Below are 10 sheets that contain selenium. For each one, the table shows the ionisation energy, electron affinity and band gap that come out of our PBE0@PBE calculations in GPAW. We don't relax the structures in these runs. That step uses PBE+D3(BJ), a different method, and happens first.

```
crystal                                  form  ionisation energy (eV)  electron affinity (eV)  band gap (eV)
MoSe2                                4 layers                    5.45                    3.49            2.0
Hf2Se3S                              2 layers                    6.38                    4.46            1.9
As2Se3                           single layer                    5.77                    3.87            1.9
ZrHfSe4                          single layer                    6.26                    4.43            1.8
MoTeSe                               4 layers                    4.65                    3.16            1.5
Sb2Se3       turned 180°, Se over a deeper Se                    5.43                    4.49            0.9
BiSb3Te4Se2                      single layer                    5.47                    3.87            1.6
Zr2Se3S                          single layer                    6.48                    4.52            2.0
ZrHf2Se4S2                       single layer                    6.45                    4.41            2.0
Hf3Se2S4                             2 layers                    6.66                    4.49            2.2
```

The ionisation energy runs from 4.65 eV for MoTeSe up to 6.66 eV for Hf3Se2S4. The table shows a clear tendency. Crystals whose ionisation energy is higher mostly have a band gap that is larger too. Compare ZrHfSe4 with MoSe2. With 6.26 eV against 5.45 eV, ZrHfSe4 has the higher ionisation energy, yet its band gap of 1.8 eV comes out smaller than the 2.0 eV we find for MoSe2. For Sb2Se3 we find an ionisation energy of 5.43 eV and a band gap of 0.9 eV. For BiSb3Te4Se2 the ionisation energy is about the same, 5.47 eV, but the band gap is clearly different, 1.6 eV. Averaging the ionisation energy over the 4 crystals that contain sulfur gives 6.49 eV. Over the remaining crystals it gives 5.50 eV.